**Calculated density, mean nearest-neighbour distance and band gap of crystals of three elements**

The table covers 14 crystals of three elements. Each row gives density, mean nearest-neighbour distance and band gap as calculated with vdW-DF-cx, using SIESTA 5.4.2.

```
crystal            density (g/cm³)  mean nearest-neighbour distance (Å)  band gap (eV)
Cd4Te3Se (P-43m)             5.795                               2.7161           0.64
AlPN2 (P-6m2)                2.862                               1.8348           0.00
Zn2SeS (P-4m2)               4.772                               2.3666           1.74
Pt5SnPb (P4/mmm)            16.924                               2.8197           0.00
ZrTiC2 (P-3m1)               5.908                               2.2475           0.00
Ca2PH (P3m1)                 1.933                               2.5127           1.56
LuSBr (Pmmn)                 5.935                               2.6807           2.49
PdBrCl (P3m1)                5.650                               2.5688           0.00
ZnCdP4 (F222)                4.091                               2.3333           0.84
BiSbSe3 (R3m)                7.066                               2.9039           0.00
AlGa2Sb3 (I-4m2)             4.955                               2.6809           0.27
LiIn2Pt (Heusler)           10.020                               2.8534           0.00
LiMo6Se8 (R-3)               6.665                               2.5565           0.00
SiGeSn2 (C2/m)               4.917                               2.5583           0.00
```

As a rule, though not a strict one, a crystal with a higher density also has a larger mean nearest-neighbour distance. ZrTiC2 and SiGeSn2 go against this: ZrTiC2 has the higher density (5.908 g/cm³ against 4.917 g/cm³), yet its mean nearest-neighbour distance is smaller, 2.2475 Å against 2.5583 Å. I find the same kind of exception when I compare LiMo6Se8 with AlGa2Sb3. With 6.665 g/cm³ against 4.955 g/cm³, LiMo6Se8 has the higher density, and still its mean nearest-neighbour distance is smaller: 2.5565 Å, where AlGa2Sb3 gives 2.6809 Å.